The following Fermi velocity and density of states near the Fermi level of 9 crystals of space group R3m come from calculations I ran in VASP with MS2. The geometries come from a prior relaxation with PBEsol. The mean atomic mass column comes from the formula alone, not from the calculations.

```
crystal  mean Fermi velocity (×10⁵ m/s)  DOS within 0.2 eV of the Fermi level (states/eV per atom)  mean atomic mass (u)
ZnSnBi2                             6.2                                                       0.15                150.51
HfWCN                               6.9                                                       0.29                 97.09
ZrTaC                               4.2                                                       0.61                 94.73
ZrNbCN                              6.9                                                       0.32                 52.54
HfMoCN                              5.4                                                       0.36                 75.11
HfVCN                               4.3                                                       0.42                 63.86
ZnRuP2                              3.8                                                       0.68                 57.10
AlCuBrN                             3.2                                                       0.38                 46.11
GaInAsN                             4.3                                                       0.32                 68.37
```

Where the density of states near the Fermi level is higher, the Fermi velocity tends to be lower. ZrTaC and AlCuBrN go against this: ZrTaC has the higher density of states near the Fermi level of the two (0.61 states/eV per atom against 0.38 states/eV per atom), yet its Fermi velocity is higher (4.2 ×10⁵ m/s against 3.2 ×10⁵ m/s).